**Overview of mean nearest-neighbour distances in crystals that contain calcium**

For 6 crystals that contain calcium, we calculated the mean nearest-neighbour distances with optB88-vdW in SIESTA, and the results are collected below. No calculation is needed for the mean atomic mass, which is fixed by the chemical formula.

```
crystal	structure	mean nearest-neighbour distance (Å)	mean atomic mass (u)
CaC2	C2/m	1.712	21.4
CaMgCd2Cl8	P2/m	2.631	47.7
CaSi2	R-3m	2.659	32.1
Sr5CaGeSnO2	Amm2	2.673	70.2
CaHgBiF	P4/nmm	2.733	117.2
Ca3SnI8	P3m1	3.166	104.5
```

Of all the entries, Ca3SnI8 comes out with the largest mean nearest-neighbour distance (3.166 Å) and CaC2 with the smallest mean nearest-neighbour distance (1.712 Å). The mean nearest-neighbour distance and the mean atomic mass go roughly together in this table, in that a larger mean nearest-neighbour distance usually comes with a higher mean atomic mass. One exception is CaSi2 against CaMgCd2Cl8: CaSi2 has the larger mean nearest-neighbour distance (2.659 Å against 2.631 Å), yet its mean atomic mass is lower, at 32.1 u compared with 47.7 u.